Calculated Debye temperature, volume per atom, elastic constant C11 and Poisson's ratio of crystals of the Cu3Au type

Listed below are 7 crystals of the Cu3Au type. For each, the Debye temperature, volume per atom, elastic constant C11 and Poisson's ratio were calculated with MACE-MPA-0, using MACE 0.3.16.

```
crystal	elastic Debye temperature (K)	volume per atom (Å³)	C11 (GPa)	Poisson's ratio
YTl3	157.4	27.28	67.39	0.30
YIn3	238.3	25.13	88.90	0.26
YGa3	310.5	19.65	107.31	0.23
Ti3Au	202.5	16.82	142.82	0.43
HfAl3	421.8	16.89	182.62	0.25
FePd3	374.1	14.80	237.53	0.30
AgMo3	296.7	15.94	269.36	0.40
```

The volume per atom ranges from 14.80 Å³ for FePd3 to 27.28 Å³ for YTl3. As a rule, a higher elastic constant C11 comes with a smaller volume per atom. The trend is clear but not strict.

Against the trend, the volume per atom of HfAl3 is larger than that of Ti3Au, at 16.89 Å³ against 16.82 Å³. This holds although the elastic constant C11 of HfAl3 is higher, at 182.62 GPa against 142.82 GPa. In the series YGa3 19.65 Å³, YIn3 25.13 Å³, YTl3 27.28 Å³, only one element changes, moving down its group. The volume per atom increases every time.